**Band gaps across crystals of space group P3m1**

The table below lists the band gaps of 10 crystals of space group P3m1, calculated with B3LYP in PySCF. The crystal structures were relaxed with PBEsol before these calculations. Keep in mind that the mean atomic mass comes straight from the formula, not from the calculations.

```
crystal,band gap (eV),mean atomic mass (u)
HgCdTe2,0.8,142
ZnHgTeSe,0.8,118
Cd2HgSe3,1.0,110
Cd2HgTe3,1.2,135
Cd2HgS3,1.6,87
Si3Ge,1.7,39
ZnCdTe2,1.9,108
Cd2SeS,2.0,84
AlInP2,2.7,51
AlGa2P3,3.0,43
```

The series Cd2HgS3 1.6 eV, Cd2HgSe3 1.0 eV, Cd2HgTe3 1.2 eV shows no steady trend in the band gap down the group. Crystals with a higher mean atomic mass mostly have a smaller band gap.

Cd2SeS and Si3Ge go against this: Cd2SeS has a mean atomic mass of 84 u and Si3Ge one of 39 u, but the band gap is 2.0 eV for Cd2SeS and 1.7 eV for Si3Ge, so that of Cd2SeS is larger. Averaged over the 5 crystals that contain mercury, the band gap is 1.1 eV. For the rest it is 2.3 eV. Cd2HgSe3 and ZnCdTe2 have nearly the same mean atomic mass (110 u and 108 u) but clearly different band gaps (1.0 eV and 1.9 eV).